Calculated with PET-OMAD-S in UPET 0.3.1: Debye temperature, minimum optical phonon frequency and longitudinal speed of sound for 7 crystals that contain zirconium.

| crystal | elastic Debye temperature (K) | min. optical phonon at Γ (cm⁻¹) | longitudinal speed of sound (km/s) |
|---|---|---|---|
| ZrVRe (Imma) | 261.87 | 133.4 | 4.7 |
| ZrHf4C5 (C2/m) | 518.34 | 119.5 | 6.1 |
| Zr3HfSi4 (Pm) | 463.59 | 122.7 | 6.1 |
| Zr2HfN3 (Cm) | 567.96 | 125.6 | 6.6 |
| Zr3TiSi4 (Pm) | 532.20 | 145.8 | 6.9 |
| ZrTiSi2 (Pmn2_1) | 560.34 | 154.2 | 7.2 |
| Zr5CN4 (C2/m) | 631.52 | 147.3 | 7.6 |

Crystals with a higher Debye temperature mostly have a higher longitudinal speed of sound, with some exceptions. Compare Zr2HfN3 and Zr3TiSi4. Zr2HfN3 has a higher Debye temperature (567.96 K vs 532.20 K), but its longitudinal speed of sound is lower: 6.6 km/s vs 6.9 km/s. Zr5CN4 has the highest longitudinal speed of sound at 7.6 km/s. ZrVRe has the lowest longitudinal speed of sound at 4.7 km/s.